## Ionisation energy and band gap for a set of films that contain zinc

Calculations with r2SCAN+rVV10 in VASP 6.6.1 provided the ionisation energy and band gap of 7 films that contain zinc, which are summarized in the table below. These calculations start from structures that had previously been relaxed with PBE.

```
crystal           crystal structure    film  ionisation energy (eV)  band gap (eV)
ZnSnAs2(11-20)                 P3m1   8.4 Å                   5.194          0.709
CaZn2As2(10-11)               P-3m1   9.7 Å                   4.937          1.059
ZnAlInS4(11-20)                 R3m   9.9 Å                   6.007          1.694
Zn4TeSe2S(11-20)               P3m1  10.2 Å                   5.649          2.008
MgZnO2(11-20)                  P3m1   9.9 Å                   6.006          2.474
MgZnTe2(11-20)                 P3m1   6.7 Å                   5.893          2.666
Zn4SeS3(010)                     Cm   3.9 Å                   6.318          3.145
```

There is a general tendency for the ionisation energy to be higher in crystals whose band gap is larger. Against this trend, MgZnTe2(11-20) has a larger band gap than ZnAlInS4(11-20) (2.666 eV versus 1.694 eV), and still the ionisation energy of MgZnTe2(11-20) is lower: 5.893 eV against 6.007 eV. Among the entries, 3 contain sulfur. Their mean ionisation energy is 5.991 eV, compared with 5.508 eV for the rest. Of all entries, CaZn2As2(10-11) shows the lowest ionisation energy, 4.937 eV, and Zn4SeS3(010) the highest, 6.318 eV.